A table of density and lattice parameter a for crystals of space group P-3m1 that contain tellurium

Collected here are 7 crystals of space group P-3m1 that contain tellurium together with their density and lattice parameter a, as calculated in MACE 0.3.16 with MACE-MPA-0+D3(BJ). Only the mean atomic mass is not a calculated result. It is obtained from the formula.

| crystal | density (g/cm³) | a (Å) | mean atomic mass (u) |
|---|---|---|---|
| BiTe | 8.18 | 4.411 | 168.29 |
| GaInTeSe | 5.48 | 4.004 | 97.78 |
| Ga2TeSe | 5.32 | 3.918 | 86.50 |
| BeTe | 4.83 | 3.950 | 68.31 |
| Mg2In2Te2S3 | 4.49 | 4.014 | 69.96 |
| Mg2Ga2Te2S3 | 4.19 | 3.933 | 59.94 |
| Mg2Al2Te2S3 | 3.52 | 3.914 | 50.44 |

Crystals with a larger lattice parameter a tend to have a higher mean atomic mass as well. Not every pair fits, however. Compared with Ga2TeSe, BeTe has the larger lattice parameter a, 3.950 Å against 3.918 Å, and still its mean atomic mass of 68.31 u is lower than the 86.50 u of Ga2TeSe. The largest lattice parameter a belongs to BiTe (4.411 Å) and the smallest to Mg2Al2Te2S3 (3.914 Å). Along the series Mg2Al2Te2S3 3.914 Å, Mg2Ga2Te2S3 3.933 Å, Mg2In2Te2S3 4.014 Å, in which a single element moves down its group, the lattice parameter a rises at each step.

Whether each of these crystals can be made is not something these calculations can decide, and some of them have so far existed only on paper.